All values in the table are calculated results: the elastic constant C12 and density of 12 crystals with the Heusler structure, obtained with optB88-vdW in VASP.

| crystal | C12 (GPa) | density (g/cm³) |
|---|---|---|
| LiAlAg2 | 64.51 | 6.55 |
| Al2CoNi | 151.21 | 6.02 |
| AlRu2Mo | 212.67 | 9.44 |
| NbAlRu2 | 148.21 | 9.05 |
| Li2TiAl | 43.87 | 2.50 |
| TaNbW2 | 177.65 | 15.69 |
| Al2CoPt | 146.72 | 9.63 |
| Mg2AuAs | 40.93 | 7.05 |
| TiTaW2 | 183.37 | 14.99 |
| TaW2Mo | 182.27 | 16.24 |
| TaAlRu2 | 150.75 | 11.53 |
| LiInAg2 | 59.98 | 7.71 |

The density ranges from 2.50 g/cm³ for Li2TiAl up to 16.24 g/cm³ for TaW2Mo. In general, the density and the elastic constant C12 go up together, although not in every case. This does not hold for TaNbW2 and AlRu2Mo, though: the density of TaNbW2 is higher (15.69 g/cm³ compared with 9.44 g/cm³), yet its elastic constant C12 is lower than that of AlRu2Mo (177.65 GPa compared with 212.67 GPa). We split the table into the 3 crystals that contain tungsten and the others. The mean density is 15.64 g/cm³ for the first group and 7.72 g/cm³ for the second.